Calculated values of the defect formation energy, density of states near the Fermi level, maximum shift of a host atom and outward shift of the neighbours for 8 point defects in crystals that contain titanium are summarized below. The calculations used PBEsol as implemented in Quantum ESPRESSO 7.5.

```
crystal  crystal structure                                                      defect  defect formation energy (eV)  DOS within 0.4 eV of the Fermi level (states/eV per atom)  max. shift of a host atom (Å)  mean outward shift of neighbours (Å)
Ti3AlC               Pm-3m                                 C vacancy, cell of 39 atoms                          2.45                                                      0.747                            0.0                                 -0.05
TiMoN                 P3m1                                Ti vacancy, cell of 26 atoms                          3.97                                                      0.520                            0.1                                  0.00
TiNbN2            I4_1/amd                         Nb-on-Ti antisite, cell of 32 atoms                          1.52                                                      0.452                            0.1                                  0.05
TiTaC2                R-3m                                Ti vacancy, cell of 31 atoms                          7.67                                                      0.261                            0.1                                  0.05
TiNbCN              P4/mmm                                Nb vacancy, cell of 31 atoms                          4.91                                                      0.374                            0.1                                  0.00
HfTiN2                Pmmn                                Ti vacancy, cell of 31 atoms                          3.29                                                      0.350                            0.1                                  0.06
ZrTiSi2             Pmn2_1  Si vacancy (next to 2 Si, 3 Ti and 4 Zr), cell of 31 atoms                          3.05                                                      0.502                            0.1                                 -0.02
ZrTiN2                R-3m                                 N vacancy, cell of 27 atoms                          3.06                                                      0.396                            0.1                                  0.09
```

- A larger outward shift of the neighbours is mostly accompanied by a lower density of states near the Fermi level in this set, though not in every case.
- An example that departs from the trend is the N vacancy in ZrTiN2. Its outward shift of the neighbours of 0.09 Å lies above the 0.05 Å of the Ti vacancy in TiTaC2, yet its density of states near the Fermi level is higher: 0.396 states/eV per atom against 0.261 states/eV per atom.
- A mean outward shift of the neighbours of 0.04 Å is found for the 5 crystals that contain nitrogen, compared with -0.01 Å for the rest.
- The largest outward shift of the neighbours in the table belongs to the N vacancy in ZrTiN2 (0.09 Å), and the smallest to the C vacancy in Ti3AlC (-0.05 Å).

Defect energies are for neutral defects, with atoms exchanged with the pure elements.